For 8 crystals of space group P4/mmm, the density and maximum zone-centre phonon frequency without LO shift listed here were obtained from calculations with MACE-MPA-0+D3(BJ), carried out in MACE 0.3.16. It should be understood that the mean atomic mass follows from the formula and is not a calculated result.

```
crystal     mean atomic mass (u)  density (g/cm³)  max. phonon at Γ, no LO shift (cm⁻¹)
ZrHfPb2O6                     78             8.99                                759.41
SrSc2HfO6                     45             5.93                                854.45
Ti2SnPb3O9                    65             8.49                                764.65
SrTi2SnO6                     40             5.47                                760.37
Ca2ZrTiO6                     32             4.05                                834.22
Cs2BaPbI6                    137             4.14                                150.19
Cs2BaPbBr6                   109             3.97                                175.72
Ba2ZrTiO6                     51             6.05                                718.22
```

The maximum zone-centre phonon frequency without LO shift ranges from 150.19 cm⁻¹ for Cs2BaPbI6 to 854.45 cm⁻¹ for SrSc2HfO6. As a rule, the mean atomic mass and the maximum zone-centre phonon frequency without LO shift move in opposite directions in this table, although individual crystals may depart from this. Compare ZrHfPb2O6 and Ba2ZrTiO6: the mean atomic mass is higher for ZrHfPb2O6 (78 u against 51 u), whereas the maximum zone-centre phonon frequency without LO shift of ZrHfPb2O6 is higher (759.41 cm⁻¹ against 718.22 cm⁻¹). This does not follow the tendency. The 3 crystals that contain barium have a mean maximum zone-centre phonon frequency without LO shift of 348.04 cm⁻¹, while the remaining crystals have a mean of 794.62 cm⁻¹.